**Calculated values: density and volume per atom of crystals of space group Pm-3n**

For 7 crystals of space group Pm-3n I calculated density and volume per atom with LDA. The runs were done in VASP 6.6.1, and the results are in the table. The average atomic mass column is taken from the chemical formula, not computed. LDA usually gives volumes slightly smaller than measured, and so densities slightly too high.

| crystal | density (g/cm³) | volume per atom (Å³) | mean atomic mass (u) |
|---|---|---|---|
| C | 2.9 | 6.8 | 12.0 |
| Cu | 9.4 | 11.2 | 63.5 |
| Si | 3.3 | 14.3 | 28.1 |
| Pd | 12.1 | 14.6 | 106.4 |
| As | 6.7 | 18.5 | 74.9 |
| Sc | 3.2 | 23.3 | 45.0 |
| Pb | 11.5 | 30.0 | 207.2 |

The density of Pd is the highest in the set (12.1 g/cm³), and that of C is the lowest (2.9 g/cm³). Sorting by mean atomic mass roughly sorts by density as well, with a higher mean atomic mass usually meaning a higher density. The tendency breaks for As and Cu. Although the mean atomic mass of As (74.9 u) is higher than that of Cu (63.5 u), the density of As (6.7 g/cm³) is lower than that of Cu (9.4 g/cm³). As is less dense than Cu because its atoms take up more room, 18.5 Å³ against 11.2 Å³. Its atoms are heavier, but density is mean atomic mass over volume per atom, and here the volume ratio is the bigger factor.